The values in the table are not measured but calculated: defect formation energy and maximum shift of a host atom for 15 point defects in crystals that contain nitrogen, obtained with r2SCAN in VASP.

```
crystal	crystal structure	defect	defect formation energy (eV)	max. shift of a host atom (Å)
Hf3N4	I-43d	H interstitial, cell of 29 atoms	2.480	0.16
ZrHf2CN2	P-3m1	Zr-on-Hf antisite, cell of 24 atoms	0.152	0.03
B6P5N	Cm	B vacancy (site 2 of 4), cell of 35 atoms	3.544	0.34
Ta2WMoN4	P3m1	W-on-Ta antisite (site 2 of 2), cell of 32 atoms	1.512	0.08
TaNbN2	Cm	Nb vacancy (site 1 of 2), cell of 23 atoms	3.521	0.15
TaVN2	P-6	Ta-on-V antisite (site 1 of 3), cell of 36 atoms	-0.300	0.05
AlN	wurtzite	H interstitial, cell of 37 atoms	3.002	0.04
SiGe2Sn3N8	Imm2	N interstitial, cell of 29 atoms	3.233	0.48
SiGe4SnN8	C2/m	Si-on-Ge antisite (6-fold site), cell of 28 atoms	-2.258	0.07
Hf5C4N	R-3m	C interstitial, cell of 31 atoms	4.427	0.61
ZrTiN2	Amm2	Ti vacancy (site 1 of 3), cell of 23 atoms	2.433	0.14
AlBN2	R3m	Al vacancy, cell of 27 atoms	7.607	0.16
Si5Ge7N16	P1	N vacancy (site 10 of 16), cell of 27 atoms	3.938	0.27
Zr4Ru2N	Fd-3m	O interstitial, cell of 29 atoms	-5.051	0.04
B2PN	R3m	B-on-P antisite, cell of 28 atoms	0.978	0.16
```

The defect formation energy ranges from -5.051 eV for the O interstitial in Zr4Ru2N up to 7.607 eV for the Al vacancy in AlBN2. On the whole, a higher defect formation energy goes with a larger maximum shift of a host atom in this table. A case that runs against it is the H interstitial in AlN, whose defect formation energy of 3.002 eV exceeds the 0.978 eV of the B-on-P antisite in B2PN, while its maximum shift of a host atom of 0.04 Å is smaller than the value for the B-on-P antisite in B2PN, 0.16 Å. Averaged over the 3 crystals that contain zirconium, the defect formation energy is -0.822 eV, against 2.640 eV for the remaining crystals. We consider neutral defects only, with energies given for atoms exchanged with the pure elements.